## A table of outward shift of the neighbours and density of states near the Fermi level for aluminium vacancies

To get a feel for how such data can be read, we start from a table of 19 aluminium vacancies. Their outward shift of the neighbours and density of states near the Fermi level were calculated with PBEsol in the unnamed plane-wave code.

```
crystal,crystal structure,defect,mean outward shift of neighbours (Å),DOS within 0.4 eV of the Fermi level (states/eV per atom)
AlSi2O6,C222,"Al vacancy, cell of 35 atoms",-0.12,0.735
TaAlCu2,P4/mmm,"Al vacancy, cell of 31 atoms",-0.07,0.557
Al2CuAg,Pmmm,"Al vacancy, cell of 31 atoms",-0.07,0.294
Al7Ni,C2/m,"Al vacancy (next to 11 Al and 1 Ni), cell of 31 atoms",-0.06,0.421
Al7Si,P4/mmm,"Al vacancy (site 1 of 3), cell of 31 atoms",-0.05,0.398
ZrAl3,I4/mmm,"Al vacancy (site 2 of 3), cell of 39 atoms",-0.04,0.318
Al6CoNiCu2,P3m1,"Al vacancy (next to 6 Al, 4 Cu and 1 Ni), cell of 29 atoms",-0.03,0.327
MgAl2Cu,Cmcm,"Al vacancy, cell of 31 atoms",-0.03,0.309
Al6Co3NiRu2,Pmmm,"Al vacancy (next to 6 Al, 4 Co and 4 Ru), cell of 23 atoms",-0.03,0.703
Ti3Al5Co4,Pm,"Al vacancy (site 2 of 5), cell of 23 atoms",-0.03,0.729
TiAl2Ag,P4/mmm,"Al vacancy, cell of 31 atoms",-0.02,0.525
LaYAl6,P-6m2,"Al vacancy (site 1 of 2), cell of 47 atoms",-0.02,0.395
AlNi,CsCl type,"Al vacancy, cell of 31 atoms",-0.01,0.470
HfNbAlC,P-3m1,"Al vacancy, cell of 31 atoms",-0.01,0.446
Nb3AlC2,P6_3/mmc,"Al vacancy, cell of 47 atoms",-0.01,0.353
Ti4Al5Ag,P4/mmm,"Al vacancy (site 1 of 3), cell of 39 atoms",-0.01,0.739
Mg2AlIn,P2/m,"Al vacancy, cell of 31 atoms",0.01,0.397
La6MgAl,P4/mmm,"Al vacancy, cell of 31 atoms",0.05,1.359
BaAl2,cubic Laves,"Al vacancy, cell of 23 atoms",0.14,0.527
```

Sorting the table by outward shift of the neighbours leaves the values of density of states near the Fermi level in no recognisable order, so the two appear unrelated in this set. If we sort the table by density of states near the Fermi level, the Al vacancy in La6MgAl comes out on top with 1.359 states/eV per atom, and the Al vacancy in Al2CuAg sits at the bottom with 0.294 states/eV per atom.